For this exercise we took 10 crystals that contain iron and calculated their volume per atom and formation energy with PBEsol, using the unnamed code. The results are in the table. The mean atomic mass depended only on the formula, so it was not part of the calculated results.

| crystal | volume per atom (Å³) | mean atomic mass (u) | formation energy (eV/atom) |
|---|---|---|---|
| FeCoB2 (I-4m2) | 7.70 | 34.1 | -0.449 |
| Fe2Co3Ni2Pt (Pmmm) | 11.26 | 75.1 | -0.075 |
| InFeO3 (R32) | 11.45 | 43.7 | -1.320 |
| La3Ti2FeO9 (P4/mmm) | 11.59 | 47.5 | -3.042 |
| FeCoRuGe (R-3m) | 12.20 | 72.1 | -0.139 |
| FeCo4Pt3 (I4/mmm) | 12.49 | 109.6 | -0.061 |
| FeS2 (Pnnm) | 12.98 | 40.0 | -0.733 |
| FeCu3Se2S2 (Cmm2) | 19.07 | 58.6 | -0.259 |
| TiFeTe4 (P2/m) | 23.84 | 102.4 | -0.358 |
| Cs4Fe2S5 (Cm) | 37.32 | 73.1 | -0.724 |

- The formation energy was highest for FeCo4Pt3 at -0.061 eV/atom and lowest for La3Ti2FeO9 at -3.042 eV/atom.
- The formation energy and the mean atomic mass tended to move together. Crystals whose formation energy was higher mostly had a mean atomic mass that was higher.
- Not all crystals followed this. Compared with La3Ti2FeO9, FeCoB2 had a higher formation energy, -0.449 eV/atom against -3.042 eV/atom, and still a lower mean atomic mass, 34.1 u against 47.5 u.
- We found a further exception when we compared FeCoRuGe with TiFeTe4. The formation energy of FeCoRuGe was higher, at -0.139 eV/atom against -0.358 eV/atom, while its mean atomic mass was lower, at 72.1 u against 102.4 u.